Calculated formation energy and mean nearest-neighbour distance of crystals of three elements

Calculations with PBEsol in GPAW 26.7.0 gave the formation energy and mean nearest-neighbour distance of 13 crystals of three elements. The table shows the results.

```
crystal          formation energy (eV/atom)  mean nearest-neighbour distance (Å)
HfSiGe2 (R3m)                        0.3517                                2.461
InAu4As (F-43m)                      0.1100                                2.901
In2SbP (R-3m)                       -0.0192                                2.804
In4Sb3P (Pmm2)                      -0.0966                                2.682
Hg2PbS3 (P-3m1)                     -0.2608                                2.778
VNiTe4 (P2_1/m)                     -0.2808                                2.560
TiAl6W (C2/m)                       -0.2896                                2.680
Nb2PbS (Imm2)                       -0.3278                                2.576
SrCaH4 (P4/nmm)                     -0.5495                                2.403
ZrNbIr2 (Amm2)                      -0.6367                                2.658
ZrTaC2 (P-3m1)                      -0.8184                                2.262
MgCd2S3 (P3m1)                      -0.8999                                2.482
Y2Ta2O9 (C2/m)                      -2.8540                                1.980
```

The smallest mean nearest-neighbour distance belongs to Y2Ta2O9 (1.980 Å). The largest belongs to InAu4As (2.901 Å). The formation energy and the mean nearest-neighbour distance tend to rise together. A higher formation energy usually goes with a larger mean nearest-neighbour distance. HfSiGe2 and TiAl6W break the pattern. The formation energy is 0.3517 eV/atom for HfSiGe2 and -0.2896 eV/atom for TiAl6W. The mean nearest-neighbour distance is 2.461 Å for HfSiGe2 and 2.680 Å for TiAl6W, so that of HfSiGe2 is smaller.